Data on films with (110) faces: work function and density of states near the Fermi level

Listed here are 9 films with (110) faces together with their work function and density of states near the Fermi level, which were computed with WC using SIESTA 5.4.2. Each structure entered these calculations after a prior relaxation with PBEsol.

```json
[
  {"crystal": "Ni3Pd(110)", "crystal structure": "Pmmm", "film": "8.3 Å", "work function (eV)": 4.999, "DOS within 0.2 eV of the Fermi level (states/eV per atom)": 1.717},
  {"crystal": "TiMo(110)", "crystal structure": "CsCl type", "film": "11.1 Å", "work function (eV)": 4.225, "DOS within 0.2 eV of the Fermi level (states/eV per atom)": 1.352},
  {"crystal": "FePt(110)", "crystal structure": "P4/mmm", "film": "5.7 Å", "work function (eV)": 4.940, "DOS within 0.2 eV of the Fermi level (states/eV per atom)": 0.960},
  {"crystal": "TiVSi4(110)", "crystal structure": "F222", "film": "6.1 Å", "work function (eV)": 4.071, "DOS within 0.2 eV of the Fermi level (states/eV per atom)": 0.813},
  {"crystal": "AlCoCu(110)", "crystal structure": "I4mm", "film": "10.0 Å", "work function (eV)": 4.679, "DOS within 0.2 eV of the Fermi level (states/eV per atom)": 0.787},
  {"crystal": "Ti2Rh2BiAs(110)", "crystal structure": "–", "film": "8 Å, Bi at the surface", "work function (eV)": 3.921, "DOS within 0.2 eV of the Fermi level (states/eV per atom)": 0.484},
  {"crystal": "YAlSi(110)", "crystal structure": "Cmcm", "film": "11.1 Å", "work function (eV)": 3.750, "DOS within 0.2 eV of the Fermi level (states/eV per atom)": 0.457},
  {"crystal": "LaSb2(110)", "crystal structure": "Cmce", "film": "6.6 Å", "work function (eV)": 3.631, "DOS within 0.2 eV of the Fermi level (states/eV per atom)": 0.396},
  {"crystal": "BaGe5(110)", "crystal structure": "Imma", "film": "4.2 Å", "work function (eV)": 4.019, "DOS within 0.2 eV of the Fermi level (states/eV per atom)": 0.279}
]
```

In general, a larger work function goes along with a higher density of states near the Fermi level in this set. This is not without exceptions. BaGe5(110), whose work function of 4.019 eV is larger than that of YAlSi(110) (3.750 eV), has a density of states near the Fermi level of 0.279 states/eV per atom, which is lower than the 0.457 states/eV per atom of YAlSi(110). The work function is largest for Ni3Pd(110), at 4.999 eV, and smallest for LaSb2(110), at 3.631 eV.